**Distance to the site's neighbours and change in volume per atom for point defects in crystals that contain oxygen**

The table lists 13 point defects in crystals that contain oxygen. For each, it gives the distance to the site's neighbours and change in volume per atom. The values were calculated with GFN1-xTB in tblite 0.8.0.

| crystal | crystal structure | defect | mean distance to neighbours (Å) | change in volume (%) |
|---|---|---|---|---|
| Ga4SnO8 | C2/m | Al-doped, cell of 26 atoms | 1.80 | −0.64 |
| MgGa2O4 | spinel | Li-doped, cell of 28 atoms | 2.01 | −0.57 |
| Ti2O | CdI2 type | 11.1% N | 2.13 | −0.49 |
| Ga2O3 | C2/m | Al-doped, cell of 30 atoms | 1.82 | −0.25 |
| Ti4O5 | I4/m | 6.25% Cd | 2.52 | 0.56 |
| AlGa3O6 | Cm | 11.1% Sn | 2.20 | 1.17 |
| Ru2O3 | C2/c | 4.17% F | 2.29 | 1.52 |
| Ga3InO6 | Cm | F-doped, cell of 30 atoms | 2.20 | 2.51 |
| TiO2 | P4_2/mnm | In-doped, +1.2% biaxial strain in the (001) plane, cell of 24 atoms | 2.15 | 2.62 |
| RuO2 | rutile | 12.5% Cd | 2.26 | 4.01 |
| TiO | P-62m | 11.1% Pb | 2.52 | 5.63 |
| IrRu3O8 | R-3 | Cl-doped, cell of 24 atoms | 2.29 | 5.69 |
| TiRu3O8 | Cmmm | Cl-doped, cell of 24 atoms | 2.35 | 6.57 |

The largest change in volume per atom belonged to Cl-doped TiRu3O8. It came to 6.57 %. The smallest belonged to Al-doped Ga4SnO8, at −0.64 %. Distance to the site's neighbours and change in volume per atom tended to rise together. A larger distance to the site's neighbours usually came with a larger change in volume per atom. An exception appeared with Ti4O5 with 6.25% Cd. Its distance to the site's neighbours of 2.52 Å exceeded the 2.26 Å of RuO2 with 12.5% Cd. Its change in volume per atom of 0.56 % was nonetheless smaller than that of RuO2 with 12.5% Cd, which was 4.01 %. The mean change in volume per atom was 4.45 % for the 4 crystals that contain ruthenium. It was 1.17 % for all other crystals. A similar distance to the site's neighbours did not mean a similar change in volume per atom. Ti2O with 11.1% N and In-doped TiO2 had distance to the site's neighbours values of 2.13 Å and 2.15 Å, but change in volume per atom values of −0.49 % and 2.62 %.